Using VASP 6.6.1 with PBE, the band gap and electronic permittivity were calculated for 8 crystals that contain tantalum. The table below shows what came out.

```
crystal    structure  band gap (eV)  electronic relative permittivity
Ta2O5           C2/m          3.178                             3.735
LiTaO3          Amm2          2.716                             4.581
CsLiTa2O6       Amm2          2.753                             4.830
NaTaO3          Amm2          2.340                             5.086
RbTaO3          Amm2          2.406                             5.122
NaLiTa2O6     P4/mmm          2.297                             5.224
KTaO3           Amm2          2.162                             5.373
ScTaO4         P-4m2          2.573                             6.030
```

Among these crystals, the electronic permittivity is highest for ScTaO4, where it reaches 6.030. It is lowest for Ta2O5, at 3.735. There is a tendency in the table: where the band gap is larger, the electronic permittivity is usually lower. It is a tendency, not a strict law, so some crystals may not follow it. We can see an exception when we compare ScTaO4 with NaTaO3. ScTaO4 has the larger band gap (2.573 eV against 2.340 eV), and yet its electronic permittivity of 6.030 is higher than the 5.086 of NaTaO3. We might expect a steady trend when one element moves down its group. In LiTaO3 4.581, NaTaO3 5.086, KTaO3 5.373, RbTaO3 5.122, however, the electronic permittivity goes up at some steps and down at others.